Table of density of states at the Fermi level and heat capacity at 300 K, elemental crystals

Calculated values of density of states at the Fermi level and heat capacity at 300 K follow for 6 elemental crystals. Method: r2SCAN. Program: VASP 6.6.1.

| crystal | DOS at the Fermi level (states/eV per atom) | isobaric heat capacity at 300 K (J/(K·mol of atoms)) |
|---|---|---|
| Au (fcc) | 0.273 | 26.2 |
| Pt (fcc) | 1.927 | 25.9 |
| Nb (bcc) | 1.430 | 25.2 |
| Rh (fcc) | 1.240 | 24.8 |
| Cu (fcc) | 0.285 | 24.3 |
| Mo (bcc) | 0.545 | 23.7 |

Au has the highest heat capacity at 300 K in the table, at 26.2 J/(K·mol of atoms). Mo has the lowest, at 23.7 J/(K·mol of atoms). There is no clear trend between the heat capacity at 300 K and the density of states at the Fermi level here.